## Worked example: ionisation energy and band gap of films with (100) faces

Using PBE as implemented in CP2K 2026.2, the ionisation energy and band gap were calculated for 18 films with (100) faces. The results are shown below. Before these calculations, the structures were relaxed with a different method, PBEsol.

| crystal | crystal structure | film | ionisation energy (eV) | band gap (eV) |
|---|---|---|---|---|
| GeO2(100) | P4_2/mnm | 4.4 Å | 8.7 | 2.5 |
| TiO2(100) | P4_2/mnm | 4.6 Å | 8.0 | 3.3 |
| BiVO4(100) | P4/nbm | 5.6 Å | 7.6 | 2.4 |
| TiSiO4(100) | Cmmm | 12.5 Å | 7.5 | 1.3 |
| LiGeBO4(100) | I-4 | 11.3 Å | 7.2 | 3.5 |
| YTaO4(100) | P2_1 | 10.2 Å | 6.8 | 3.0 |
| AlInO3(100) | C2/m | 12.6 Å | 6.7 | 2.6 |
| MgSiO3(100) | Pnma | 4.9 Å | 6.0 | 3.3 |
| In2O3(100) | Pbcn | 8.0 Å | 5.9 | 1.2 |
| Al2InAsP2(100) | Imm2 | 4.0 Å | 5.8 | 2.0 |
| Al4GaAs5(100) | Imm2 | 4.0 Å | 5.6 | 1.9 |
| ZnSiN2(100) | Pna2_1 | 10.5 Å | 5.6 | 2.2 |
| CsTlP2S6(100) | Imm2 | 10.6 Å | 5.5 | 1.6 |
| Ga3SbAs2(100) | I-4m2 | 4.1 Å | 4.8 | 1.0 |
| Si3Ge(100) | C2/m | 19.0 Å, H-capped | 4.6 | 0.9 |
| SiGe2Sn(100) | Pmn2_1 | 10.3 Å, H-capped | 4.5 | 0.9 |
| Sn4PbSe5(100) | I4/mmm | 8.5 Å | 4.5 | 0.7 |
| BaLiTeF(100) | P4/nmm | 6.7 Å | 3.8 | 1.6 |

As a rule, the band gap and the ionisation energy rise together here, although the rule need not hold for every pair. Not every pair follows this. Although ZnSiN2(100) has a larger band gap than TiSiO4(100) (2.2 eV against 1.3 eV), its ionisation energy is lower (5.6 eV against 7.5 eV).

Of the crystals in the table, GeO2(100) has the highest ionisation energy, 8.7 eV, and BaLiTeF(100) the lowest, 3.8 eV. A mean ionisation energy of 7.2 eV is found for the 9 crystals that contain oxygen, and one of 5.0 eV for the rest.